The following table contains calculated values of the electronic permittivity, static permittivity and minimum direct gap for 11 crystals of space group P2_1/m. The calculations were performed in VASP with PBEsol.

| crystal | electronic relative permittivity | static relative permittivity | minimum direct gap (eV) |
|---|---|---|---|
| RbClO3 | 2.3 | 5 | 5.508 |
| CsClO3 | 2.3 | 5 | 5.499 |
| KClO3 | 2.3 | 5 | 5.436 |
| LuYO3 | 4.4 | 19 | 4.390 |
| LaAlO3 | 3.7 | 15 | 4.339 |
| KBrO3 | 2.6 | 6 | 4.247 |
| LaYO3 | 4.7 | 21 | 4.107 |
| BaSeO3 | 3.5 | 11 | 3.716 |
| PbSO3 | 4.6 | 33 | 3.267 |
| KIO3 | 3.2 | 7 | 3.033 |
| Si2SnN4 | 4.9 | 10 | 2.300 |

The minimum direct gap tends to decrease as the electronic permittivity increases. Crystals whose electronic permittivity is higher mostly show a smaller minimum direct gap. This does not hold for LuYO3 and KIO3. The electronic permittivity is 4.4 for LuYO3 and 3.2 for KIO3, whereas the minimum direct gap is 4.390 eV for LuYO3 and 3.033 eV for KIO3, so that the minimum direct gap of LuYO3 is larger. The 3 crystals that contain chlorine have a mean minimum direct gap of 5.481 eV, compared with 3.675 eV for the remaining crystals. Going down the group for the one changing element, the minimum direct gap varies without a consistent direction: KClO3 5.436 eV, RbClO3 5.508 eV, CsClO3 5.499 eV. At 5.508 eV, the minimum direct gap of RbClO3 is the largest in this set. That of Si2SnN4, at 2.300 eV, is the smallest.